**Layer spacing, minimum direct gap and ionisation energy computed for sheets that contain sulfur**

The table below lists the layer spacing, minimum direct gap and ionisation energy of 10 sheets that contain sulfur, calculated with LDA in VASP.

\begin{tabular}{lrrrr}
\hline
crystal & form & layer spacing (Å) & minimum direct gap (eV) & ionisation energy (eV) \\
\hline
Bi2Te2S & 2 layers & 9.7151 & 0.6 & 5.312 \\
WS2 & 3 layers & 6.0890 & 1.9 & 5.378 \\
PtS2 & 2 layers & 4.6207 & 1.1 & 5.604 \\
ZrSeS & 4 layers & 5.7865 & 1.1 & 5.902 \\
GaS & 3 layers & 7.6337 & 2.1 & 5.908 \\
Sb2S3 & 2 layers & 8.8192 & 0.9 & 5.935 \\
PtSnS4 & 2 layers & 5.1825 & 1.3 & 6.118 \\
ZrS2 & parallel, S over a deeper S & 5.6556 & 1.5 & 6.451 \\
Sn3Se2S4 & 2 layers & 5.7770 & 1.1 & 6.524 \\
SnS2 & parallel, S over S & 6.5789 & 1.7 & 6.867 \\
\hline
\end{tabular}

The layer spacing and the ionisation energy show no clear relation in this table. At one end of the layer spacing range stands Bi2Te2S with 9.7151 Å. At the other end stands PtS2 with 4.6207 Å.